Crystals of space group Cmmm compared by mean nearest-neighbour distance and density

This table gives calculated mean nearest-neighbour distance and density of 13 crystals of space group Cmmm. The calculations were done with PET-OMat-S+D3(BJ) in UPET. The mean atomic masses were not computed but derived from the formulas.

```
crystal	mean nearest-neighbour distance (Å)	mean atomic mass (u)	density (g/cm³)
LiTa2AgO6	2.082	57	8.003
HfSnO4	2.084	60	7.995
Ta2O5	1.943	63	7.489
HfSiO4	1.851	45	7.345
GeSnO4	1.941	43	6.434
Ba3ZrTi2O9	2.165	50	6.070
ZrSnO4	2.090	46	5.970
NbGaO4	1.997	38	5.589
K3TaNb2O9	2.174	42	5.336
Al7InN8	2.002	26	4.908
Al7GaN8	2.010	23	4.598
YAl7N8	2.001	24	4.471
TaAsF8	1.904	41	4.450
```

Knowing the mean atomic mass of a crystal in this table says little about its mean nearest-neighbour distance. K3TaNb2O9 has the largest mean nearest-neighbour distance in the table (2.174 Å), and HfSiO4 has the smallest mean nearest-neighbour distance (1.851 Å).